We ran vdW-DF-C09 calculations in SIESTA on 8 crystals that contain boron, and what you see in the table are the resulting volume per atom and formation energy. The mean atomic mass isn't something we calculated. It follows directly from the formula.

```
crystal           volume per atom (Å³)  formation energy (eV/atom)  mean atomic mass (u)
BN (P6_3/mmc)                    8.573                      -1.550                  12.4
AlB3As2P2 (Cm)                  14.995                      -0.124                  33.9
GaBP2 (P3m1)                    16.006                      -0.151                  35.6
GaBP2 (R3m)                     16.026                      -0.165                  35.6
BSbP2 (P3m1)                    17.906                       0.078                  48.6
InBSbN (Pmm2)                   18.285                       0.171                  65.3
AlB5Sb6 (Pm)                    20.158                       0.397                  67.6
In2BAsP2 (I-4m2)                21.318                       0.097                  62.9
```

A crystal with a higher formation energy here usually also has a higher mean atomic mass, though it isn't a strict rule. If you compare AlB3As2P2 with GaBP2 (R3m), it goes against the trend. AlB3As2P2 has the higher formation energy (-0.124 eV/atom against -0.165 eV/atom), and still its mean atomic mass (33.9 u) is lower than that of GaBP2 (R3m) (35.6 u). The formation energy spans from -1.550 eV/atom for BN up to 0.397 eV/atom for AlB5Sb6. The 3 crystals that contain antimony have a mean formation energy of 0.215 eV/atom, and the rest have one of -0.379 eV/atom.